**On the elastic constant C12, transverse speed of sound and elastic constant C33 of crystals that contain arsenic**

Set out below are the elastic constant C12, transverse speed of sound and elastic constant C33 of 9 crystals that contain arsenic. Every value was calculated with SevenNet, using SevenNet-0+D3(BJ).

| crystal | C12 (GPa) | transverse speed of sound (km/s) | C33 (GPa) |
|---|---|---|---|
| Sc2AsPO8 (I-4m2) | 65.10 | 4.095 | 352.81 |
| ScNbAs2 (P-6m2) | 95.65 | 2.220 | 157.39 |
| AlGa4As4P (R3m) | 50.35 | 2.456 | 118.69 |
| AlHgAsSe (R3m) | 41.27 | 1.715 | 108.98 |
| AlGa3Sb2As2 (P3m1) | 42.83 | 1.928 | 105.43 |
| AlGa2InSbAs3 (R3m) | 39.37 | 1.895 | 98.93 |
| Al2SbAs (P-4m2) | 37.33 | 2.330 | 88.67 |
| In3As2P (I-4m2) | 37.22 | 2.022 | 76.94 |
| In2BiAs (P-4m2) | 32.38 | 1.184 | 55.84 |

No crystal in the table exceeds ScNbAs2 in elastic constant C12 (95.65 GPa), and none falls below In2BiAs (32.38 GPa). There is a general tendency for the elastic constant C12 to be higher in those crystals whose elastic constant C33 is higher. Compare Sc2AsPO8 with ScNbAs2. With 352.81 GPa against 157.39 GPa, Sc2AsPO8 has a higher elastic constant C33, yet its elastic constant C12 of 65.10 GPa is lower than the 95.65 GPa of ScNbAs2. The 3 crystals that contain indium have a mean elastic constant C12 of 36.32 GPa, the remainder one of 55.42 GPa.

The calculations leave open whether every crystal considered here can be produced, and certain of them are known only as hypothetical structures.